For 7 crystals that contain aluminium, the table gives band gaps. The values come from PBE+D3(BJ) calculations run in SIESTA 5.4.2. The crystal structures were relaxed beforehand with r2SCAN. Unlike the other columns, the mean atomic mass needs no calculation beyond the formula.

```
crystal,mean atomic mass (u),band gap (eV)
Al2InSb3 (Cm),89.01,0.8
GaAlAs2 (R3m),61.64,1.0
Al4GaSb5 (Imm2),78.65,1.0
Al2AsP (R3m),39.96,1.4
ZnAlGaO4 (Imma),32.30,3.4
MgZnAl2Ga2O8 (Imm2),29.36,3.7
MgAlGaO4 (Imma),26.43,4.0
```

As a rule, the entries with a larger band gap are those with a lower mean atomic mass. For the 3 entries that contain oxygen, the mean band gap comes to 3.7 eV, while the rest come to 1.1 eV.